### Calculated density of states near the Fermi level, elastic constant C12 and shear modulus of crystals that contain nickel

The table below lists the density of states near the Fermi level, elastic constant C12 and shear modulus of 7 crystals that contain nickel. All values were calculated with AM05 in SIESTA.

| crystal | DOS within 0.2 eV of the Fermi level (states/eV per atom) | C12 (GPa) | shear modulus (GPa) |
|---|---|---|---|
| TaNiSi (half-Heusler) | 0.720 | 153.6 | 81.7 |
| NbNiSi (half-Heusler) | 0.927 | 141.3 | 79.4 |
| Ni3Au (Cu3Au type) | 1.730 | 180.6 | 76.7 |
| AlNi (R-3m) | 0.409 | 107.5 | 70.7 |
| NiSb (NiAs type) | 0.534 | 105.2 | 55.9 |
| In2Ni (antifluorite) | 0.452 | 59.7 | 37.9 |
| Ti2Ni (antifluorite) | 1.735 | 116.9 | 7.9 |

A higher elastic constant C12 mostly goes with a higher shear modulus in this table, but not in every case. Not all crystals follow the trend, as Ti2Ni and NiSb show. The elastic constant C12 is higher for Ti2Ni (116.9 GPa versus 105.2 GPa), but the shear modulus of Ti2Ni, 7.9 GPa, is lower than that of NiSb, 55.9 GPa.